Computed volume per atom and formation energy for a set of crystals that contain copper

In what follows, 18 crystals that contain copper are compared by their volume per atom and formation energy, all calculated with LDA in VASP.

```json
[
  {"crystal": "Al4GaCuO8", "structure": "F-43m", "volume per atom (Å³)": 9.182, "formation energy (eV/atom)": -2.89},
  {"crystal": "Ba2CuBrO2", "structure": "R-3m", "volume per atom (Å³)": 24.908, "formation energy (eV/atom)": -2.27},
  {"crystal": "Al3Cu2Rh", "structure": "P4/mmm", "volume per atom (Å³)": 12.716, "formation energy (eV/atom)": -0.51},
  {"crystal": "Cu2ZnSnSe4", "structure": "I-4", "volume per atom (Å³)": 22.069, "formation energy (eV/atom)": -0.37},
  {"crystal": "Al4CuRu", "structure": "R-3m", "volume per atom (Å³)": 15.852, "formation energy (eV/atom)": -0.27},
  {"crystal": "Cu2HgSnSe4", "structure": "I-42m", "volume per atom (Å³)": 23.534, "formation energy (eV/atom)": -0.25},
  {"crystal": "Al8Cu3Ru", "structure": "C222", "volume per atom (Å³)": 14.449, "formation energy (eV/atom)": -0.25},
  {"crystal": "AlCu", "structure": "CsCl type", "volume per atom (Å³)": 12.569, "formation energy (eV/atom)": -0.17},
  {"crystal": "AlCuRh", "structure": "half-Heusler", "volume per atom (Å³)": 14.437, "formation energy (eV/atom)": -0.10},
  {"crystal": "Mg3Cu3Ag2", "structure": "C222", "volume per atom (Å³)": 14.695, "formation energy (eV/atom)": -0.07},
  {"crystal": "Al3CuAg", "structure": "Cm", "volume per atom (Å³)": 14.757, "formation energy (eV/atom)": -0.07},
  {"crystal": "Ni3Cu3Sb2", "structure": "Pmm2", "volume per atom (Å³)": 12.841, "formation energy (eV/atom)": -0.06},
  {"crystal": "In2Cu", "structure": "I4/mcm", "volume per atom (Å³)": 18.462, "formation energy (eV/atom)": -0.02},
  {"crystal": "CuSn2", "structure": "fluorite", "volume per atom (Å³)": 21.257, "formation energy (eV/atom)": 0.00},
  {"crystal": "Ti3Cu7Mo3", "structure": "R3m", "volume per atom (Å³)": 12.835, "formation energy (eV/atom)": 0.04},
  {"crystal": "Cu2AgSn", "structure": "F-43m", "volume per atom (Å³)": 15.027, "formation energy (eV/atom)": 0.12},
  {"crystal": "CuIr", "structure": "WC type", "volume per atom (Å³)": 12.826, "formation energy (eV/atom)": 0.15},
  {"crystal": "CuSbN2", "structure": "I-42d", "volume per atom (Å³)": 12.859, "formation energy (eV/atom)": 0.32}
]
```

The formation energy ranges from −2.89 eV/atom for Al4GaCuO8 to 0.32 eV/atom for CuSbN2. In this table the formation energy and the volume per atom show no clear relation.